Crystals that contain indium: calculated band gaps

Listed here are 9 crystals that contain indium together with their band gaps, as calculated in VASP at the r2SCAN level. Structural relaxation was carried out separately, with PBEsol, before these values were calculated. The mean atomic mass given for each crystal follows from its formula alone.

```
crystal           structure  mean atomic mass (u)  band gap (eV)
Rb2ScInF6             Fm-3m                    44          3.969
VInO4                I4_1/a                    38          2.004
In2Ge2O7              Fd-3m                    44          2.001
Ga2In3AsP4             Imm2                    68          1.024
InCu7O4                C2/m                    52          0.449
AlGaIn2Sb2As2          Pmm2                    90          0.240
GaIn3Te2Se2              C2                   103          0.000
LiTbIn         half-Heusler                    94          0.000
AlInB2Sb4                Cm                    81          0.000
```

On the whole, the band gap tends to be smaller where the mean atomic mass is higher. The tendency does not hold for Rb2ScInF6 and VInO4. Although Rb2ScInF6 has a higher mean atomic mass (44 u, against 38 u for VInO4), its band gap of 3.969 eV is larger than the 2.004 eV of VInO4.